# Crystals of four elements and their calculated formation energy, mean nearest-neighbour distance and density

For 18 crystals of four elements, I calculated the formation energy, mean nearest-neighbour distance and density with SevenNet-0, using SevenNet. The values are collected below. The mean atomic mass is not a result of the calculations. It follows directly from the formula.

| crystal | formation energy (eV/atom) | mean nearest-neighbour distance (Å) | mean atomic mass (u) | density (g/cm³) |
|---|---|---|---|---|
| Na6AsPO8 (P23) | −1.934 | 1.907 | 23.2 | 2.8 |
| Ti2AlAgO6 (P4/mmm) | −2.005 | 2.055 | 32.7 | 4.8 |
| Mg2HfTiO6 (P4/mmm) | −2.566 | 2.115 | 37.1 | 5.0 |
| Y3Sc2AlN6 (Cm) | −1.620 | 2.228 | 39.0 | 5.1 |
| Ti4AlGaC2 (P-6m2) | −0.816 | 2.301 | 39.0 | 4.7 |
| BaCaNb2O6 (Amm2) | −2.750 | 2.163 | 45.9 | 5.5 |
| CaNb2Sn3O9 (P-3m1) | −2.019 | 2.118 | 48.4 | 5.1 |
| Sr2HfTiO6 (P4/mcc) | −3.289 | 2.131 | 49.8 | 6.3 |
| SrGeTeS6 (P312) | −0.402 | 2.498 | 53.4 | 3.4 |
| Sr4TaRhO8 (C2/m) | −2.586 | 2.144 | 54.5 | 6.2 |
| Al2In2AsP3 (R3m) | −0.389 | 2.443 | 56.4 | 3.9 |
| Sr2ZrSnS6 (P-3m1) | −1.296 | 2.670 | 57.8 | 3.8 |
| MgMn3Ni8Sn4 (Pm-3m) | −0.218 | 2.619 | 70.8 | 8.4 |
| MnFeNi3Pd3 (P-4m2) | −0.047 | 2.603 | 75.8 | 9.6 |
| ZnAg2PbS4 (I-42m) | −0.261 | 2.442 | 77.1 | 5.3 |
| Cs4HBr2F (Cmmm) | −1.574 | 3.176 | 88.9 | 3.7 |
| BaPbSeS (R3m) | −1.333 | 3.131 | 113.9 | 5.9 |
| SrCaRe2Bi4 (P4mm) | 0.030 | 3.016 | 167.0 | 10.2 |

Na6AsPO8 shows the smallest mean nearest-neighbour distance (1.907 Å), and Cs4HBr2F the largest (3.176 Å). Crystals with a larger mean nearest-neighbour distance tend to have a higher mean atomic mass as well, although the trend is not strict. This does not hold for Ti4AlGaC2 and Sr2HfTiO6. Although the mean nearest-neighbour distance of Ti4AlGaC2 is larger (2.301 Å compared with 2.131 Å), its mean atomic mass is lower (39.0 u compared with 49.8 u). Sr2ZrSnS6 and ZnAg2PbS4 form a further exception: Sr2ZrSnS6 has the larger mean nearest-neighbour distance (2.670 Å against 2.442 Å), yet its mean atomic mass of 57.8 u is lower than the 77.1 u of ZnAg2PbS4.